Results: band gap, mean nearest-neighbour distance and density of crystals that contain zirconium

This page collects the band gap, mean nearest-neighbour distance and density of 8 crystals that contain zirconium, as calculated with PBEsol in VASP. The mean atomic mass is not a calculated result. It follows directly from the chemical formula.

| crystal | band gap (eV) | mean nearest-neighbour distance (Å) | mean atomic mass (u) | density (g/cm³) |
|---|---|---|---|---|
| ZrNbGe2 (Immm) | 0.000 | 2.6758 | 82.35 | 7.809 |
| ZrAgSi2 (P4/nmm) | 0.000 | 2.6880 | 63.82 | 6.406 |
| ZrTi2Pb3O9 (Pm) | 2.005 | 2.0235 | 63.50 | 8.005 |
| Zr2SN2 (Immm) | 1.620 | 2.2365 | 48.50 | 4.817 |
| Zr3SiGe2N8 (Pm) | 1.985 | 1.8771 | 39.93 | 4.655 |
| Ca2Zr2Ni3O8 (I4/mmm) | 0.000 | 2.0136 | 37.78 | 5.249 |
| ZrTiAl6 (I4mm) | 0.000 | 2.7725 | 37.62 | 3.837 |
| ZrSiO4 (P2_12_12) | 3.057 | 1.8158 | 30.55 | 5.066 |

ZrTi2Pb3O9 and Ca2Zr2Ni3O8 have almost the same mean nearest-neighbour distance (2.0235 Å and 2.0136 Å), but their band gap differs clearly: 2.005 eV against 0.000 eV. The mean nearest-neighbour distance and the band gap run roughly against each other in this table, in that a larger mean nearest-neighbour distance usually comes with a smaller band gap. Comparing Zr2SN2 and Ca2Zr2Ni3O8 shows an exception. The mean nearest-neighbour distance is larger for Zr2SN2 (2.2365 Å) than for Ca2Zr2Ni3O8 (2.0136 Å). The band gap, however, is larger for Zr2SN2 (1.620 eV) than for Ca2Zr2Ni3O8 (0.000 eV).